We consider 10 crystals that contain selenium. Their effective electron mass, band gap and effective hole mass, given in the table, are results of PBE calculations carried out in CP2K. The geometries were not optimized anew: they had been relaxed beforehand with r2SCAN. The mean atomic mass requires no calculation of the kind described above, since it is fixed by the formula.

| crystal | structure | electron mass (mₑ) | band gap (eV) | hole mass (mₑ) | mean atomic mass (u) |
|---|---|---|---|---|---|
| Zn2CdSe2S | P1 | 0.107 | 1.136 | 0.283 | 72.20 |
| Sn4Te2SeS | Pm | 0.158 | 0.572 | 0.290 | 105.13 |
| Zn2Cd4Se3S3 | P3m1 | 0.099 | 0.727 | 0.290 | 76.12 |
| Zr3HfSe8 | P1 | 0.700 | 0.396 | 0.339 | 90.33 |
| AlGaIn6Se8 | Amm2 | 0.434 | 0.380 | 0.414 | 88.59 |
| CdPbSeS | P3m1 | 0.272 | 0.490 | 0.487 | 107.66 |
| HfSiSe4 | I4_1/amd | 0.196 | 0.604 | 0.842 | 87.08 |
| K3NbSe4 | R3c | 1.034 | 1.738 | 1.140 | 65.76 |
| K3SbSe4 | R3c | 0.692 | 1.407 | 1.272 | 69.37 |
| K6NbSbSe8 | R3 | 0.531 | 1.494 | 1.343 | 67.56 |

The effective hole mass ranges from 0.283 mₑ for Zn2CdSe2S to 1.343 mₑ for K6NbSbSe8. In most cases, the crystals whose effective electron mass is larger are also those whose effective hole mass is larger. Consider, as a counterexample, Zr3HfSe8 and HfSiSe4. The effective electron mass is 0.700 mₑ for Zr3HfSe8 and 0.196 mₑ for HfSiSe4, whereas the effective hole mass is 0.339 mₑ and 0.842 mₑ, so the effective hole mass of Zr3HfSe8 is smaller despite its larger effective electron mass. K3NbSe4 and K6NbSbSe8 provide another counterexample. With 1.034 mₑ against 0.531 mₑ, K3NbSe4 has the larger effective electron mass of the two, but its effective hole mass, 1.140 mₑ, is smaller than the value of 1.343 mₑ for K6NbSbSe8. For Zr3HfSe8 and K3SbSe4, the effective electron masses are nearly equal (0.700 mₑ, 0.692 mₑ), whereas the effective hole masses, 0.339 mₑ and 1.272 mₑ, differ markedly. If we separate the 3 crystals that contain potassium from the rest, we find a mean effective hole mass of 1.252 mₑ for them and of 0.421 mₑ for the others.